### Density and minimum optical phonon frequency of elemental crystals

The table lists the density and minimum optical phonon frequency of 20 elemental crystals, calculated with MACE-MPA-0 in MACE.

| crystal | structure | density (g/cm³) | min. optical phonon at Γ (cm⁻¹) |
|---|---|---|---|
| V | hcp | 6.20 | -99.2 |
| In | hcp | 6.96 | 18.7 |
| Au | R-3m | 18.08 | 34.8 |
| Sn | I4_1/amd | 6.93 | 47.8 |
| Lu | hcp | 10.00 | 52.6 |
| Na | hcp | 1.05 | 55.6 |
| Hf | hcp | 13.22 | 58.4 |
| Ga | Cmce | 5.72 | 61.5 |
| Ag | hcp | 9.94 | 62.4 |
| Pd | hcp | 11.32 | 69.7 |
| Re | hcp | 20.36 | 73.0 |
| Y | hcp | 4.55 | 89.8 |
| Rh | P6_3/mmc | 12.11 | 94.0 |
| Cu | hcp | 8.76 | 105.1 |
| Ti | hcp | 4.60 | 111.3 |
| Mg | hcp | 1.77 | 119.9 |
| Mn | hcp | 8.30 | 132.3 |
| Ni | hcp | 8.94 | 135.1 |
| Sc | hcp | 3.07 | 135.7 |
| Co | hcp | 9.00 | 151.2 |

The highest density in the table belongs to Re, at 20.36 g/cm³, and the lowest density to Na, at 1.05 g/cm³. We find no clear link between the density and the minimum optical phonon frequency in this set.

Negative entries in the table denote imaginary phonon frequencies. An imaginary frequency shows that the structure is not stable in this form.